# Crystals that contain aluminium: elastic constant C13, Young's modulus and volume per atom

For 16 crystals that contain aluminium, elastic constant C13, Young's modulus and volume per atom were computed with PBEsol, using the unnamed code, and are collected below.

| crystal | structure | C13 (GPa) | Young's modulus (GPa) | volume per atom (Å³) |
|---|---|---|---|---|
| Al2CuRh3 | P4/mmm | 166 | 261.85 | 12.92 |
| Al4GaIr5 | P4/mmm | 195 | 252.79 | 13.44 |
| Al3CoNiRh | P4mm | 154 | 244.80 | 12.08 |
| Hf2AlN | R-3m | 100 | 236.51 | 15.49 |
| TiAl2Co | P4/mmm | 114 | 225.12 | 13.48 |
| TaAlCuAg | P4mm | 125 | 183.39 | 14.94 |
| Zr3Al3Ag2Pd | P-62m | 108 | 160.37 | 17.95 |
| AlCuPt2 | I-4m2 | 182 | 125.54 | 13.86 |
| AlFe6Ge2 | P-62m | 139 | 117.99 | 11.81 |
| AlGa4InP6 | R3 | 38 | 116.59 | 20.97 |
| AlInCdO4 | R3m | 126 | 107.33 | 12.22 |
| Al2In3P5 | R3m | 42 | 93.98 | 23.34 |
| Al7Sb3As4 | R3m | 34 | 85.92 | 25.47 |
| AlGa4Sb5 | R3m | 26 | 77.27 | 28.66 |
| Al3GaCd4As4S4 | R3m | 41 | 74.58 | 23.54 |
| ZrAlSiC | P4/mmm | 44 | 73.92 | 15.45 |

Looking down the elastic constant C13 column, the values run from 26 GPa for AlGa4Sb5 to 195 GPa for Al4GaIr5. There is a general tendency for a larger volume per atom to come with a lower elastic constant C13. Not every pair follows the tendency. The volume per atom of Al4GaIr5 is larger than that of AlFe6Ge2 (13.44 Å³ versus 11.81 Å³), while its elastic constant C13 of 195 GPa is higher than the 139 GPa of AlFe6Ge2. With almost equal volume per atom, 13.44 Å³ for Al4GaIr5 and 13.48 Å³ for TiAl2Co, the two still end up far apart in elastic constant C13, at 195 GPa and 114 GPa. The 3 crystals that contain copper have a mean elastic constant C13 of 158 GPa, against 89 GPa for the rest.